For 12 crystals with the zinc-blende structure we computed the volume per atom, density and minimum direct gap at the SCAN level in VASP 6.6.1. The results are given in the following table. The mean atomic mass needs no calculation of this kind, since the formula fixes it.

```
crystal  volume per atom (Å³)  density (g/cm³)  minimum direct gap (eV)  mean atomic mass (u)
MgO                     11.75             2.85                     4.33                  20.2
AlN                     10.39             3.28                     4.91                  20.5
MgS                     22.45             2.08                     4.17                  28.2
AlP                     20.42             2.36                     3.94                  29.0
BeSe                    17.11             4.27                     5.02                  44.0
GaP                     20.28             4.12                     2.18                  50.3
ZrC                     16.42             5.22                     0.78                  51.6
MgSe                    26.01             3.30                     3.34                  51.6
LiI                     32.65             3.40                     5.02                  66.9
GaAs                    22.74             5.28                     0.67                  72.3
MgTe                    33.56             3.76                     3.03                  76.0
InI                     60.30             3.33                     2.49                 120.9
```

Looking at the volume per atom, InI comes out on top with 60.30 Å³, and AlN comes last with 10.39 Å³. As a rule of thumb for this table, the larger the volume per atom, the higher the mean atomic mass, although the trend is not strict. For MgS against ZrC it works the other way: the larger volume per atom belongs to MgS (22.45 Å³ against 16.42 Å³), but the mean atomic mass of MgS is lower (28.2 u against 51.6 u). With volumes per atom of 22.45 Å³ and 22.74 Å³, MgS and GaAs are almost level, but the mean atomic mass separates them clearly: 28.2 u against 72.3 u.